## Films that contain nickel: work function and mean nearest-neighbour distance

The following 9 films that contain nickel are listed with their work function and mean nearest-neighbour distance, as calculated in CP2K with PBE.

| crystal | crystal structure | film | work function (eV) | mean nearest-neighbour distance (Å) |
|---|---|---|---|---|
| HfNi4Si2Ge(001) | – | 12 Å, Hf at the surface | 3.38 | 2.33 |
| HfNi(010) | – | 15 Å, Hf at the surface | 3.94 | 2.62 |
| AlNi(001) | – | 10 Å, Al at the surface | 4.01 | 2.45 |
| Ni3Sn4(110) | C2/m | 7.8 Å | 4.33 | 2.58 |
| TiNiSi2(100) | – | 8 Å, Ti at the surface | 4.38 | 2.40 |
| In2Ni2AuSb2(001) | – | 10 Å, Au at the surface | 4.58 | 2.65 |
| NiSi(100) | Pnma | 7.6 Å | 4.73 | 2.29 |
| VNiPt(001) | – | 8 Å, Pt at the surface | 5.10 | 2.49 |
| Ni3Te4Cl2(10-10) | – | 10 Å, Cl at the surface | 5.62 | 2.50 |

Work function and mean nearest-neighbour distance show no clear relation in this table. Of the crystals listed, Ni3Te4Cl2(10-10) has the largest work function and HfNi4Si2Ge(001) the smallest.